### Crystals that contain gallium: minimum direct gaps

Below are minimum direct gaps for 9 crystals that contain gallium. They come from calculations with WC, carried out in Elk 10.4.9. Structural relaxation was done beforehand with PBEsol. The mean atomic mass needs no calculation, since it follows from the formula of each crystal.

<table>
<tr><th>crystal</th><th>structure</th><th>minimum direct gap (eV)</th><th>mean atomic mass (u)</th></tr>
<tr><td>ScGaN2</td><td>R-3m</td><td>2.9</td><td>36</td></tr>
<tr><td>GaPb2SbO6</td><td>P4/mmm</td><td>0.7</td><td>70</td></tr>
<tr><td>GaInP2</td><td>P-4m2</td><td>0.9</td><td>62</td></tr>
<tr><td>GaP</td><td>wurtzite</td><td>1.3</td><td>50</td></tr>
<tr><td>Al2GaInP4</td><td>P3m1</td><td>1.0</td><td>45</td></tr>
<tr><td>ScAlGaN3</td><td>P3m1</td><td>2.0</td><td>31</td></tr>
<tr><td>Sc2GaInO6</td><td>P-3m1</td><td>2.2</td><td>37</td></tr>
<tr><td>Al2GaAs2P</td><td>P3m1</td><td>1.3</td><td>51</td></tr>
<tr><td>GaAlN2</td><td>R-3m</td><td>2.8</td><td>31</td></tr>
</table>

On the whole, the mean atomic mass falls as the minimum direct gap rises: where the minimum direct gap is larger, the mean atomic mass is mostly lower. Compare ScGaN2 and ScAlGaN3: minimum direct gap 2.9 eV and 2.0 eV, mean atomic mass 36 u and 31 u. Here the crystal with the larger minimum direct gap has the higher mean atomic mass, against the trend. For the 3 entries that contain nitrogen, the mean minimum direct gap is 2.6 eV. The remaining entries give 1.2 eV. The minimum direct gap is largest for ScGaN2, with 2.9 eV, and smallest for GaPb2SbO6, with 0.7 eV.